A table of band gaps for crystals with the cubic perovskite structure

Calculations with rSCAN, carried out in Quantum ESPRESSO, give the band gaps of the 6 crystals with the cubic perovskite structure listed below. Before these calculations, all structures were relaxed with PBEsol. The mean atomic mass in the table is not a result of the calculations but follows from the formula.

| crystal | band gap (eV) | mean atomic mass (u) |
|---|---|---|
| KZnF3 | 4.83 | 32 |
| YAlO3 | 3.44 | 33 |
| SrTiO3 | 2.40 | 37 |
| RbZnF3 | 4.85 | 42 |
| BaTiO3 | 2.32 | 47 |
| KTaO3 | 2.27 | 54 |

In most cases, a crystal with a larger band gap has a lower mean atomic mass. RbZnF3 and YAlO3 run against this tendency: the band gap of RbZnF3 is larger (4.85 eV against 3.44 eV), yet its mean atomic mass is higher (42 u against 33 u).